For 9 point defects in crystals that contain aluminium, the distance to the site's neighbours, maximum gap near the Fermi level and change in volume per atom were calculated with rSCAN, using GPAW, and are collected in the table that follows.

```
crystal     crystal structure                                           defect  mean distance to neighbours (Å)  max. gap near the Fermi level (eV)  change in volume (%)
Al2Ga4AsP5                 Cm                                           25% Sn                           2.5780                                 1.1                  4.98
AlSb                    I-4m2  25% Sn, −1.5% biaxial strain in the (001) plane                           2.8767                                 0.2                  4.86
AlF3                ReO3 type                       Ti-doped, cell of 32 atoms                           1.9492                                 5.0                 -1.46
YAlAsP                   Pmm2                                           25% Si                           2.3749                                 0.3                 -1.47
Al2SbAs                  P3m1                                         16.7% Zn                           2.5020                                 0.5                 -0.56
AlGa2InAs4                 Pm                                           25% Se                           2.6273                                 0.5                  3.36
AlGa2AsP2                P3m1                       Si-doped, cell of 24 atoms                           2.3265                                 1.3                 -0.54
AlGa2As3                   Pm                       Te-doped, cell of 24 atoms                           2.6927                                 1.1                  3.36
Al2GaBAs4                  Pm                       Ge-doped, cell of 32 atoms                           2.5458                                 0.3                  3.23
```

Among these crystals, Al2Ga4AsP5 with 25% Sn has the largest change in volume per atom and YAlAsP with 25% Si the smallest. In most cases, the crystals whose distance to the site's neighbours is larger are also those whose change in volume per atom is larger. One exception is Te-doped AlGa2As3. Its distance to the site's neighbours of 2.6927 Å exceeds the 2.5780 Å of Al2Ga4AsP5 with 25% Sn, while its change in volume per atom, at 3.36 %, is smaller than that of Al2Ga4AsP5 with 25% Sn, at 4.98 %. Grouping the table, we obtain a mean change in volume per atom of 2.88 % for the 5 crystals that contain gallium and of 0.34 % for all others.